Shown below are 6 crystals that contain phosphorus with their formation energy and net spin moment per atom. All values were calculated with PBE+D3(BJ) using the unnamed plane-wave code.

| crystal | structure | formation energy (eV/atom) | net moment per atom (μB) |
|---|---|---|---|
| MgTiP2S6 | C2 | -0.8085 | 0.169 |
| MgTiP2Se6 | C2 | -0.5400 | 0.105 |
| NiPS3 | C2/m | -0.3440 | 0.386 |
| VPSe2S2 | P3m1 | -0.3179 | 0.140 |
| VBiP2Br2 | Pm | -0.2587 | 0.035 |
| MgTiP2Te6 | C2 | -0.2462 | 0.059 |

Among these crystals, the formation energy is highest for MgTiP2Te6 and lowest for MgTiP2S6, at -0.2462 eV/atom and -0.8085 eV/atom respectively. Crystals with a larger net spin moment per atom tend to have a lower formation energy. NiPS3 and MgTiP2S6 go against this tendency. The net spin moment per atom of NiPS3 is larger (0.386 μB against 0.169 μB), while its formation energy is higher: -0.3440 eV/atom against -0.8085 eV/atom. The series MgTiP2S6 -0.8085 eV/atom, MgTiP2Se6 -0.5400 eV/atom, MgTiP2Te6 -0.2462 eV/atom differs only in one element, taken from successive rows of the same group. The formation energy rises with each step.